# Calculated Fermi velocity and density of states near the Fermi level of crystals of three elements

For 6 crystals of three elements, Fermi velocity and density of states near the Fermi level were calculated with AM05+SOC in Elk and are tabulated below. Relaxation of the structures was done earlier with PBEsol. Only the mean atomic mass is not a calculated quantity, as it is set by the formula.

```
crystal            mean atomic mass (u)  mean Fermi velocity (×10⁵ m/s)  DOS within 0.2 eV of the Fermi level (states/eV per atom)
CoCuSn2 (P-3m1)                      90                            5.42                                                      0.634
CoAuSn2 (P-3m1)                     123                            6.04                                                      0.561
AlRu2Mo (Heusler)                    81                            2.51                                                      0.898
CoAgSn2 (P-3m1)                     101                            5.30                                                      0.650
CoNiSn2 (P-3m1)                      89                            5.50                                                      0.617
VNi2Si (Heusler)                     49                            2.81                                                      0.849
```

Sorted by the density of states near the Fermi level, the crystals stand in the reverse of their order by the Fermi velocity, without exception.